Crystals that contain aluminium: calculated density, band gap, volume per atom and formation energy

This table gathers calculated values of the density, band gap, volume per atom and formation energy for 7 crystals that contain aluminium. All of them come from PBE calculations run in ABINIT 10.8.3.

\begin{tabular}{lrrrrr}
\hline
crystal & structure & density (g/cm³) & band gap (eV) & volume per atom (Å³) & formation energy (eV/atom) \\
\hline
AlCuO2 & R-3m & 5.0 & 1.744 & 10.234 & -2.0315 \\
GaAlN2 & Pmn2\_1 & 4.6 & 2.763 & 11.222 & -0.9291 \\
KAlGeO4 & P6\_3 & 3.0 & 3.784 & 15.913 & -2.2476 \\
AlGaAsN & P-6m2 & 4.5 & 0.000 & 17.187 & 0.1937 \\
AlP & P6\_3/mmc & 2.4 & 0.000 & 19.871 & -0.3573 \\
AlSb & Immm & 5.3 & 0.000 & 23.235 & 0.0596 \\
AlAgTe2 & P-3m1 & 6.4 & 0.000 & 25.448 & -0.1902 \\
\hline
\end{tabular}

The largest volume per atom in this set belongs to AlAgTe2 (25.448 Å³), and the smallest volume per atom belongs to AlCuO2 (10.234 Å³). Comparing the columns shows that a smaller volume per atom mostly accompanies a larger band gap, even if the pattern has exceptions. One exception is KAlGeO4 compared with AlCuO2. Although the band gap of KAlGeO4 is larger, at 3.784 eV against 1.744 eV, its volume per atom of 15.913 Å³ is larger than the 10.234 Å³ of AlCuO2.